**Volume per atom, density, maximum zone-centre phonon frequency without LO shift and minimum optical phonon frequency of crystals of three elements**

This table covers 10 crystals of three elements. It shows the volume per atom, density, maximum zone-centre phonon frequency without LO shift and minimum optical phonon frequency of each. The values were computed with PET-OMat-S, using UPET.

| crystal | structure | volume per atom (Å³) | density (g/cm³) | max. phonon at Γ, no LO shift (cm⁻¹) | min. optical phonon at Γ (cm⁻¹) |
|---|---|---|---|---|---|
| HfNb7N8 | P2/m | 11.17 | 8.741 | 595.97 | -168.70 |
| In2AgAu3 | C2/m | 20.08 | 12.794 | 143.57 | -27.85 |
| Zn3Pt3Bi2 | Pmm2 | 19.04 | 13.075 | 177.41 | 11.45 |
| Fe2CoNi | Pmm2 | 11.42 | 8.332 | 282.46 | 30.49 |
| Ti2Nb3N5 | I4/mmm | 10.53 | 7.012 | 557.14 | 77.71 |
| MgSnO2 | P3m1 | 16.01 | 4.538 | 517.66 | 90.19 |
| Ga3AlN4 | P3m1 | 11.47 | 5.288 | 746.66 | 109.61 |
| Zr2HfAl | Heusler | 20.97 | 7.680 | 238.16 | 111.23 |
| ScHfMn4 | F-43m | 13.99 | 8.768 | 310.61 | 131.49 |
| TaNbMo | P3m1 | 17.37 | 11.786 | 201.91 | 134.17 |

The maximum zone-centre phonon frequency without LO shift ranges from 143.57 cm⁻¹ to 746.66 cm⁻¹. The low end is In2AgAu3. The high end is Ga3AlN4. Crystals with a higher maximum zone-centre phonon frequency without LO shift mostly have a smaller volume per atom. This is a tendency, not a strict rule. An exception: MgSnO2 has a maximum zone-centre phonon frequency without LO shift of 517.66 cm⁻¹, above the 282.46 cm⁻¹ of Fe2CoNi. Its volume per atom, 16.01 Å³, is larger than the 11.42 Å³ of Fe2CoNi. The 3 crystals that contain nitrogen have a mean maximum zone-centre phonon frequency without LO shift of 633.26 cm⁻¹. The remaining crystals average 267.40 cm⁻¹. Read each negative frequency in the table as an imaginary one. Imaginary frequencies indicate that this arrangement of atoms is not stable.